This table collects electron affinity, minimum direct gap and ionisation energy for 7 films that contain carbon, each calculated with PBE in CP2K 2026.2. The crystal structures were relaxed beforehand with PBEsol.

```
crystal,crystal structure,film,electron affinity (eV),minimum direct gap (eV),ionisation energy (eV)
ScAlTeC(11-20),R3m,7.6 Å,3.484,0.870,4.2
NbSiC2(11-20),P6_3mc,6.4 Å,3.615,0.599,4.1
VAlC2(11-20),R3m,8.1 Å,3.883,0.727,4.5
Si4GeC(100),Imm2,3.6 Å,4.061,0.320,4.4
Si2Ge5C(11-20),P3m1,9.4 Å,4.307,0.296,4.5
Si2PbC3(11-20),P3m1,6.6 Å,4.617,0.393,5.0
Si2Ge3C(010),Cm,7.2 Å,4.703,0.384,4.9
```

Electron affinity ranges from 3.484 eV for ScAlTeC(11-20) up to 4.703 eV for Si2Ge3C(010). Crystals with a higher ionisation energy mostly have a larger electron affinity as well. Compare ScAlTeC(11-20) with NbSiC2(11-20). ScAlTeC(11-20) has the higher ionisation energy, 4.2 eV against 4.1 eV, and still its electron affinity of 3.484 eV is smaller than the 3.615 eV of NbSiC2(11-20).